# The density, volume per atom and formation energy of crystals that contain arsenic from calculation

I ran MACE-MPA-0 calculations in MACE 0.3.16 for 11 crystals that contain arsenic, and the table gives their density, volume per atom and formation energy. The mean atomic mass is fixed by the formula of each crystal, so it is not an output of the calculations. Calculations of this kind do not show whether all of these crystals can be made, and some of them exist only on paper.

```
crystal            mean atomic mass (u)  density (g/cm³)  volume per atom (Å³)  formation energy (eV/atom)
Ta4AsP3 (Cm)                      111.5             11.6                  16.0                       -0.78
CaPd2As2 (I4/mmm)                  80.6              6.9                  19.4                       -0.75
GaIn4Sb2As3 (Cm)                   99.7              5.3                  31.0                       -0.19
In5Sb2As2P (Cm)                    99.8              5.3                  31.4                       -0.18
NbAsO4 (Cmmm)                      38.6              5.1                  12.5                       -1.96
AlInAsN (R3m)                      57.7              5.0                  19.2                       -0.31
AlGa2In2As5 (C2)                   77.1              4.9                  26.0                       -0.32
NbGeAsO6 (P312)                    37.4              4.8                  13.0                       -1.77
Sc2ZrAs2S2 (Pmmm)                  56.4              4.4                  21.4                       -1.30
Al2B2Sb2AsP (R3m)                  53.1              4.3                  20.5                       -0.02
MgSnAs2 (Ima2)                     73.2              3.4                  35.4                        0.12
```

Where the volume per atom is larger, the formation energy is mostly higher too. An exception to this is Sc2ZrAs2S2. Its volume per atom (21.4 Å³) is larger than that of AlInAsN (19.2 Å³), yet its formation energy (-1.30 eV/atom) is lower than the -0.31 eV/atom of AlInAsN.